Below are shear modulus and elastic constant C13 of 9 crystals of three elements. None of the values is measured. They were computed in Quantum ESPRESSO 7.5 with PBEsol.

\begin{tabular}{lrrr}
\hline
crystal & structure & shear modulus (GPa) & C13 (GPa) \\
\hline
CdTiO3 & R-3 & 51.9 & 108.2 \\
NbMoSi & P3m1 & 45.8 & 176.7 \\
Sr2ClF3 & R3m & 18.8 & 26.5 \\
ZnBeS2 & R3m & 45.0 & 48.2 \\
NaMgSb & P4/nmm & 16.6 & 15.7 \\
ScGaN2 & R3m & 53.4 & 97.5 \\
LiPN2 & I-42d & 98.0 & 117.1 \\
LiSbS2 & R-3m & 30.1 & 26.8 \\
Zr2TaSi2 & P4/mbm & 115.2 & 108.9 \\
\hline
\end{tabular}

The shear modulus and the elastic constant C13 tend to rise together. Crystals with a higher shear modulus mostly have a higher elastic constant C13. Compare ScGaN2 with NbMoSi. The shear modulus of ScGaN2 is higher, at 53.4 GPa against 45.8 GPa. The elastic constant C13 of ScGaN2 is lower, at 97.5 GPa against 176.7 GPa. This breaks the trend.